The table lists formation energy and mean nearest-neighbour distance for 12 crystals that contain titanium, calculated with SOGGA in VASP. Unlike the other values, the mean atomic mass follows directly from the formula.

| crystal | structure | mean atomic mass (u) | formation energy (eV/atom) | mean nearest-neighbour distance (Å) |
|---|---|---|---|---|
| Ti6AlSnC2 | Fm-3m | 46 | -0.6697 | 2.25 |
| BaTiO3 | P4mm | 47 | -3.2060 | 2.09 |
| TiMnCo4Sn2 | P4/mmm | 72 | -0.3058 | 2.57 |
| TiMnCo4Sn2 | P4/nmm | 72 | -0.3093 | 2.56 |
| Zr4Ti4CuAg3 | I4mm | 79 | -0.0610 | 2.79 |
| Zr4Ti4ZnAg3 | I4mm | 79 | -0.0790 | 2.80 |
| Hf3Ti3Si4 | Amm2 | 79 | -0.8776 | 2.55 |
| Zr4Ti4Ag3Au | I4mm | 90 | -0.1516 | 2.81 |
| Zr4Ti4Ag3Hg | I4mm | 90 | -0.1014 | 2.83 |
| Hf5TiSi4 | P4/m | 105 | -0.9174 | 2.58 |
| Ti2Co3PtIr2 | C2/m | 107 | -0.5123 | 2.60 |
| TiIr3 | Cu3Au type | 156 | -0.7245 | 2.70 |

Sorting by formation energy roughly sorts by mean nearest-neighbour distance too: the higher the formation energy, the larger the mean nearest-neighbour distance, on the whole. Compare Ti6AlSnC2 with Hf5TiSi4: the formation energy of Ti6AlSnC2 is higher at -0.6697 eV/atom (against -0.9174 eV/atom), but its mean nearest-neighbour distance of 2.25 Å is smaller than the 2.58 Å of Hf5TiSi4. At the top in mean nearest-neighbour distance stands Zr4Ti4Ag3Hg with 2.83 Å, at the bottom BaTiO3 with 2.09 Å.